The following table contains maximum zone-centre phonon frequency without LO shift, minimum optical phonon frequency, volume per atom and density of states near the Fermi level for 9 crystals that contain scandium. The values were calculated with VASP at the PBEsol level.

| crystal | structure | max. phonon at Γ, no LO shift (cm⁻¹) | min. optical phonon at Γ (cm⁻¹) | volume per atom (Å³) | DOS within 0.2 eV of the Fermi level (states/eV per atom) |
|---|---|---|---|---|---|
| ScInO3 | cubic perovskite | 687.7 | -317 | 12.907 | 0.52 |
| ScSn2 | cubic Laves | 214.9 | -66 | 25.194 | 1.21 |
| ScAu2 | cubic Laves | 239.6 | -53 | 18.882 | 1.39 |
| ScInPt2 | Heusler | 220.7 | 66 | 17.229 | 0.45 |
| La3ScN | Pm-3m | 258.0 | 76 | 26.340 | 1.11 |
| ScAu4 | I4/m | 222.4 | 78 | 17.211 | 0.28 |
| ScZrTaV | Pmm2 | 262.8 | 101 | 18.482 | 1.05 |
| ScNi2Sn | Heusler | 248.0 | 106 | 14.732 | 0.63 |
| ScNi3B2 | P6/mmm | 630.2 | 154 | 10.196 | 0.63 |

Of all entries, the density of states near the Fermi level is highest for ScAu2 (1.39 states/eV per atom) and lowest for ScAu4 (0.28 states/eV per atom). The volume per atom is mostly larger where the density of states near the Fermi level is higher. Against this trend, the volume per atom of ScNi3B2 (10.196 Å³) is smaller than that of ScAu4 (17.211 Å³), even though the density of states near the Fermi level of ScNi3B2 (0.63 states/eV per atom) is higher than that of ScAu4 (0.28 states/eV per atom). The tendency is likewise not followed by ScAu2 and La3ScN. The higher density of states near the Fermi level is found for ScAu2 (1.39 states/eV per atom, compared with 1.11 states/eV per atom for La3ScN), while the volume per atom of ScAu2, 18.882 Å³, is smaller than that of La3ScN, 26.340 Å³.

Negative numbers in the phonon frequency table are to be understood as imaginary frequencies, which mark the structure as unstable in this form.